The numbers below are calculated, not measured: maximum atomic spin moment and band gap on the k-point mesh for 10 crystals of space group Imma that contain fluorine, obtained with r2SCAN in VASP. The crystal structures were relaxed beforehand with PBE+U, not with the method used for these values. Gaps under 0.1 eV are given as zero.

```
crystal    max. spin moment of an atom (μB)  gap on the k-point mesh (eV)
LiMn2HgF7                               4.6                           0.0
Na2CrPdF7                               2.8                           0.0
VTlFeF6                                 3.8                           0.1
Na2CrCuF7                               2.9                           0.5
Li2VCdF7                                1.9                           0.9
RbMgVF6                                 1.9                           0.9
Na2MgCoF7                               3.2                           1.2
CsFeNiF6                                4.3                           1.2
RbMnInF6                                4.6                           1.8
KMgCrF6                                 2.9                           2.6
```

If you compare the maximum atomic spin moment column with the band gap on the k-point mesh column, there is no clear pattern between them in this set.